The table below lists the defect formation energy and maximum shift of a host atom of 6 boron vacancies, which I calculated with PBEsol in GPAW 26.7.0.

| crystal | crystal structure | defect | defect formation energy (eV) | max. shift of a host atom (Å) |
|---|---|---|---|---|
| BaIr2B2 | I4/mmm | B vacancy, cell of 24 atoms | 2.08 | 0.061 |
| B3SbAsP | P3m1 | B vacancy (next to 1 As and 3 P), cell of 23 atoms | 2.10 | 0.093 |
| AlMoB | Cmcm | B vacancy, cell of 29 atoms | 1.25 | 0.115 |
| MgAlB4 | Immm | B vacancy, cell of 23 atoms | 2.51 | 0.159 |
| B4C | R-3m | B vacancy (next to 5 B and 1 C), cell of 29 atoms | 4.44 | 0.177 |
| B2PN | P3m1 | B vacancy (4-fold site), cell of 35 atoms | 0.49 | 0.182 |

Here maximum shift of a host atom and defect formation energy do not follow each other in any obvious way. At one end of the range in defect formation energy stands the B vacancy in B4C with 4.44 eV, at the other the B vacancy in B2PN with 0.49 eV. For the defect energies, atoms are exchanged with the pure elements, and the defects are neutral.